# Density, mean nearest-neighbour distance and band gap of crystals of space group C2/c that contain nitrogen, as calculated

Each row is one of 17 crystals of space group C2/c that contain nitrogen, and the columns give the density, mean nearest-neighbour distance and band gap. The numbers are calculated, using PBEsol as implemented in VASP.

\begin{tabular}{lrrr}
\hline
crystal & density (g/cm³) & mean nearest-neighbour distance (Å) & band gap (eV) \\
\hline
AlIn2N3 & 7.34 & 2.1403 & 0.933 \\
Hf2N2O & 10.89 & 2.0749 & 1.999 \\
Hf4CN3 & 13.80 & 2.2471 & 0.000 \\
Sc3Ga2InN6 & 6.02 & 2.1653 & 1.550 \\
ZnAg2C4S4N4 & 2.83 & 1.5268 & 3.015 \\
VWN2 & 11.80 & 2.1014 & 0.000 \\
Sc2AlN3 & 4.26 & 2.1249 & 0.422 \\
Hf2CrN3 & 11.82 & 2.1604 & 0.000 \\
Ca2VN3 & 3.49 & 1.9883 & 1.691 \\
BaN2 & 5.16 & 1.6866 & 0.000 \\
BaC2S2N2 & 2.87 & 1.5416 & 3.826 \\
YScAlN3 & 4.90 & 2.1349 & 0.461 \\
Ta3NbN4 & 13.73 & 2.1911 & 0.000 \\
YGa2N3 & 6.65 & 2.0844 & 1.700 \\
TaNb3N4 & 10.26 & 2.1855 & 0.000 \\
Zn3Al2N4 & 4.08 & 1.8671 & 1.273 \\
YAl2N3 & 4.84 & 2.0461 & 1.582 \\
\hline
\end{tabular}

The 3 crystals that contain carbon have a mean band gap of 2.280 eV. For the rest, the mean is 0.829 eV. If you sort by band gap, the density tends to drop as you go along. It is a tendency, not a strict rule. Hf2N2O and Sc2AlN3 go against the trend. Hf2N2O has the larger band gap of the two (1.999 eV versus 0.422 eV), but its density of 10.89 g/cm³ is higher than the 4.26 g/cm³ we get for Sc2AlN3.